Crystals that contain gallium: computed estimated Vickers hardness, Debye temperature and volume per atom

The following estimated Vickers hardness, Debye temperature and volume per atom of 7 crystals that contain gallium were calculated with VASP 6.6.1 at the r2SCAN+D3(BJ) level.

| crystal | structure | estimated Vickers hardness (GPa) | elastic Debye temperature (K) | volume per atom (Å³) |
|---|---|---|---|---|
| AlGaIn2N4 | P-42m | 12.23 | 514.8 | 12.980 |
| GaP | zinc blende | 8.94 | 457.4 | 19.993 |
| Al4Ga2Sb3P3 | Pm | 6.19 | 364.5 | 24.260 |
| AlGaInAs3 | P3m1 | 5.94 | 321.6 | 24.287 |
| Al4Ga2Sb3As2P | Pm | 5.92 | 338.3 | 25.161 |
| GaInAs2 | P3m1 | 5.28 | 284.8 | 25.236 |
| GaSb | zinc blende | 4.88 | 260.4 | 28.374 |

The order by volume per atom is the exact reverse of the order by estimated Vickers hardness, without exception. The volume per atom ranges from 12.980 Å³ for AlGaIn2N4 to 28.374 Å³ for GaSb.